## Distance to the site's neighbours, change in volume per atom and substitution energy for zinc-doped crystals: calculated values

Here we have 8 zinc-doped crystals. Their distance to the site's neighbours, change in volume per atom and substitution energy were computed with PET-OMat-S, using UPET.

| crystal | crystal structure | defect | mean distance to neighbours (Å) | change in volume (%) | substitution energy (eV) |
|---|---|---|---|---|---|
| Cd2Sn2AsP3 | C2 | Zn-doped, cell of 32 atoms | 2.4772 | -1.445 | -0.2 |
| Al3Ga | C2/m | Zn-doped, cell of 36 atoms | 2.8605 | -0.385 | 0.0 |
| Ga6Sb5As | Pmm2 | Zn-doped, cell of 24 atoms | 2.6417 | -0.553 | 0.3 |
| InAs | zinc blende | Zn-doped, cell of 32 atoms | 2.5141 | -1.725 | 0.3 |
| AlGaBAs3 | P3m1 | Zn-doped, cell of 54 atoms | 2.4049 | -0.223 | 0.4 |
| Al3Rh2Ru | P4/mmm | Zn-doped, cell of 24 atoms | 2.6128 | 0.125 | 1.3 |
| TiNbAl2Ru4 | P4/mmm | Zn-doped, cell of 32 atoms | 2.6683 | 0.065 | 1.7 |
| RbMgBO3 | P6_3/mmc | Zn-doped, cell of 36 atoms | 1.8800 | 6.211 | 4.3 |

The substitution energy runs from -0.2 eV for Zn-doped Cd2Sn2AsP3 up to 4.3 eV for Zn-doped RbMgBO3. If you compare crystals two at a time, the one with the higher substitution energy mostly also has the larger change in volume per atom. Look at Zn-doped InAs and Zn-doped Al3Ga to see that the rule is not strict: Zn-doped InAs has a higher substitution energy (0.3 eV against 0.0 eV), but a smaller change in volume per atom (-1.725 % against -0.385 %). If we split the table, the 4 crystals that contain arsenic average 0.2 eV in substitution energy, the remaining ones 1.8 eV.

The defects are neutral, and their energies are for atoms exchanged with the pure elements.